Calculations with WC in GPAW give the effective electron mass and effective hole mass of the 15 crystals that contain zinc listed below. The geometries are those obtained by relaxing each crystal with PBEsol. The mean atomic mass in the table follows from the formula alone and needs no calculation.

| crystal | structure | electron mass (mₑ) | mean atomic mass (u) | hole mass (mₑ) |
|---|---|---|---|---|
| K3ZnH5 | I4/mcm | 0.625 | 20.9 | 1.6 |
| ZnPbTeSe | P3m1 | 0.355 | 119.8 | 0.3 |
| MgHfZnSnO6 | R3 | 0.330 | 48.3 | 2.7 |
| Mg2ZnCdO4 | Pm | 0.243 | 36.3 | 0.8 |
| MgZnSn2O6 | R3 | 0.238 | 42.3 | 2.0 |
| Zn2BeS3 | Imm2 | 0.221 | 39.3 | 0.4 |
| MgZn2CdO4 | Pm | 0.167 | 41.4 | 0.5 |
| Zn6TeS5 | P31m | 0.161 | 56.7 | 0.4 |
| Zn3Cd3SeS5 | P3m1 | 0.122 | 64.4 | 0.3 |
| Na2Zn2SeC | P4mm | 0.118 | 44.6 | 0.8 |
| Zn4Te2SeS | Cm | 0.107 | 78.5 | 0.3 |
| Zn6Te3Se2S | Pm | 0.097 | 80.4 | 0.2 |
| Zn5Te4Se | I-4 | 0.082 | 91.6 | 0.2 |
| Mg2ZnHg2Te5 | Cm | 0.070 | 115.3 | 0.2 |
| ZnCd2HgTe4 | Cm | 0.032 | 125.1 | 0.1 |

- The effective electron mass ranges from 0.032 mₑ for ZnCd2HgTe4 to 0.625 mₑ for K3ZnH5.
- In general, the effective hole mass is larger where the effective electron mass is larger, though not in every case.
- The tendency does not hold for ZnPbTeSe and Na2Zn2SeC. The effective electron mass of ZnPbTeSe is larger (0.355 mₑ against 0.118 mₑ), but its effective hole mass is smaller (0.3 mₑ against 0.8 mₑ).